**Table of surface energy and mean nearest-neighbour distance for films that contain carbon**

Calculated values of surface energy and mean nearest-neighbour distance are given for 14 films that contain carbon. All calculations were carried out in SevenNet 0.13.0 at the SevenNet-0 level.

```
crystal,crystal structure,film,surface energy (J/m²),mean nearest-neighbour distance (Å)
Ti4CN3(010),C2/m,6.0 Å,2.7,1.99
TiTaCN(11-20),R3m,4.6 Å,2.6,2.10
Zr2CN(10-10),R-3m,4.7 Å,2.6,2.12
ZrHfCN(010),P2_1/m,6.5 Å,2.5,2.14
HfTaCN(11-20),R3m,4.7 Å,2.3,2.16
NbSiC2(10-10),P6_3mc,8.3 Å,1.8,1.90
Ti2C(001),Fd-3m,6.5 Å,1.8,2.08
ZrC(001),rock salt,9.3 Å,1.7,2.29
Zr2HfCN2(110),I4mm,9.2 Å,1.2,2.22
NbVC2(110),P4/mmm,4.4 Å,1.2,2.03
Al2CS(11-20),R3m,13.8 Å,0.9,2.02
Zr4As4C(100),I4/mmm,7.0 Å,0.8,2.47
KLaC2O6(100),Pmn2_1,7.7 Å,0.6,1.53
KCaCO3F(11-20),P-6m2,7.7 Å,0.5,1.79
```

From these values, no systematic dependence of the mean nearest-neighbour distance on the surface energy can be identified. When the table is divided into the 6 crystals that contain nitrogen and the rest, mean values of the surface energy of 2.3 J/m² and 1.2 J/m² are found. Of all entries, Ti4CN3(010) has the highest surface energy, at 2.7 J/m², and KCaCO3F(11-20) the lowest, at 0.5 J/m².